The table lists maximum atomic spin moments for 13 crystals of space group C2/c, calculated with r2SCAN in VASP. The crystal structures were relaxed with PBE+U beforehand. The column for mean atomic mass is computed from the formula alone.

```
crystal	max. spin moment of an atom (μB)	mean atomic mass (u)
Ta2Mn2FeO8	4.49	50
LiV2SnF9	1.94	31
NiAg4O3	1.58	67
LiV2PbF9	1.86	37
SrMn4O7	3.89	35
InFeF4	4.23	41
CrNiPO5	2.82	28
Mn2TeSe2O8	4.55	40
NaCo2F7	3.19	27
CaCoF5	3.23	28
Cs2Mn3O4	4.39	55
Zn2CoW2O8	2.60	53
Nb2MnCo2O8	4.52	37
```

The maximum atomic spin moment ranges from 1.58 μB for NiAg4O3 to 4.55 μB for Mn2TeSe2O8. Sorting the entries by maximum atomic spin moment does not produce any clear trend in mean atomic mass. Mean maximum atomic spin moment: 4.37 μB for the 5 crystals that contain manganese, 2.68 μB for the remaining ones.